Longitudinal speed of sound and Poisson's ratio for a set of crystals of two elements

We computed the longitudinal speed of sound and Poisson's ratio of 7 crystals of two elements with PBEsol in the unnamed code. The values are listed below.

| crystal | longitudinal speed of sound (km/s) | Poisson's ratio |
|---|---|---|
| NbMo (P4/nmm) | 5.982 | 0.3338 |
| LiAu5 (F-43m) | 3.333 | 0.3743 |
| PdGe (Pnma) | 4.771 | 0.3413 |
| Si11Ge (P3m1) | 8.140 | 0.2285 |
| Ni2Ir7 (P-31m) | 5.471 | 0.2695 |
| SnS (rock salt) | 4.474 | 0.2813 |
| Al3Pt5 (Cmmm) | 4.709 | 0.3353 |

Looking down the table, one sees that the Poisson's ratio mostly runs opposite to the longitudinal speed of sound: crystals with a higher longitudinal speed of sound usually have a lower Poisson's ratio. PdGe is an exception to this trend: its longitudinal speed of sound is higher than that of SnS (4.771 km/s against 4.474 km/s), yet its Poisson's ratio is higher (0.3413 against 0.2813).